Crystals that contain oxygen and their net spin moments per atom

For 10 crystals that contain oxygen we ran PBE calculations in GPAW. The table shows the resulting net spin moments per atom. We list the mean atomic mass for reference. It is obtained from the formula alone.

```
crystal,net moment per atom (μB),mean atomic mass (u)
HfRuPb2O6 (P4mm),0.18,79
TiVO4 (P2),0.17,27
NbCoMo2O10 (P4mm),0.29,36
Sr2NiMoO6 (I4/m),0.20,43
NbVO4 (Imm2),0.33,35
Ni2PbAs2H2O10 (C2/m),0.12,37
LiVC2O6 (R32),0.20,18
FePO4 (P3_121),0.83,25
CoNi2TeO6 (R3),0.30,40
TiVO4 (Imm2),0.17,27
```

In this table there is no clear relation between mean atomic mass and net spin moment per atom. The net spin moment per atom ranges from 0.12 μB for Ni2PbAs2H2O10 up to 0.83 μB for FePO4.